For 6 crystals of three elements, we calculated the effective electron mass and band gap with rSCAN, using Quantum ESPRESSO, and collect the results in the following table. The geometries entering these calculations come from a prior relaxation with HSE06. Unlike the other columns, the mean atomic mass does not come from the calculations but simply from the formula.

```
crystal	structure	electron mass (mₑ)	mean atomic mass (u)	band gap (eV)
Mg3BN3	P4/mmm	0.3	18	0.8
Ca2MgO3	P-3m1	0.7	25	4.6
K2PtCl6	Fm-3m	0.7	54	2.2
Ba2MgO3	P-3m1	0.6	58	2.5
Rb2PtCl6	Fm-3m	0.8	64	2.3
Cs2PtCl6	Fm-3m	1.0	75	2.4
```

- Of all entries, Cs2PtCl6 shows the largest effective electron mass, at 1.0 mₑ, while Mg3BN3 shows the smallest effective electron mass, at 0.3 mₑ.
- Looking down the table, one sees that the mean atomic mass mostly follows the effective electron mass: crystals with a larger effective electron mass usually have a higher mean atomic mass.
- A comparison of Ca2MgO3 with Ba2MgO3 runs against this tendency: Ca2MgO3 has a larger effective electron mass (0.7 mₑ against 0.6 mₑ), and yet its mean atomic mass, 25 u, is lower than the 58 u of Ba2MgO3.
- If the table is split into the 3 crystals that contain chlorine and the others, the mean effective electron mass is 0.8 mₑ for the first group and 0.5 mₑ for the second.
- The effective electron mass increases at each step of the series K2PtCl6 0.7 mₑ, Rb2PtCl6 0.8 mₑ, Cs2PtCl6 1.0 mₑ, in which one element moves down its group while the rest stays the same.